Computed values of maximum gap near the Fermi level and defect formation energy for point defects in crystals that contain aluminium

The following values of maximum gap near the Fermi level and defect formation energy were obtained from PBE calculations in Quantum ESPRESSO for 10 point defects in crystals that contain aluminium.

```
crystal,crystal structure,defect,max. gap near the Fermi level (eV),defect formation energy (eV)
AlIn2AsP2,Imm2,"Al vacancy, cell of 29 atoms",0.7,4.402
Al2Ga3InN6,P3m1,"N vacancy (site 1 of 6), cell of 35 atoms",1.1,3.398
AlGaInP3,P3m1,"Ga-on-In antisite (site 2 of 2), cell of 36 atoms",1.0,-0.544
Al2GaInN4,P-42m,"In vacancy, cell of 31 atoms",0.9,5.363
Al8Sb3As2P3,P3m1,"Sb-on-Al antisite (next to 1 As and 3 Sb), cell of 48 atoms",0.4,1.844
Y2AlGa2InN6,P1,"N vacancy (site 4 of 6), cell of 35 atoms",1.5,2.784
BaAl4PbTe8,P422,"Te vacancy, cell of 27 atoms",1.3,2.275
MgZnAl4O8,F-43m,"O interstitial, cell of 29 atoms",3.8,2.670
Al3Ga3As2P4,Pmm2,"H interstitial, cell of 25 atoms",1.0,1.725
AlGa3O6,R3,"O vacancy (site 1 of 2), cell of 39 atoms",2.5,4.612
```

The largest maximum gap near the Fermi level in the table belongs to the O interstitial in MgZnAl4O8, at 3.8 eV, and the smallest to the Sb-on-Al antisite in Al8Sb3As2P3, at 0.4 eV. Within this table, the maximum gap near the Fermi level and the defect formation energy appear to be unrelated.

The energies listed are those of neutral defects, with the pure elements as the reservoir for exchanged atoms.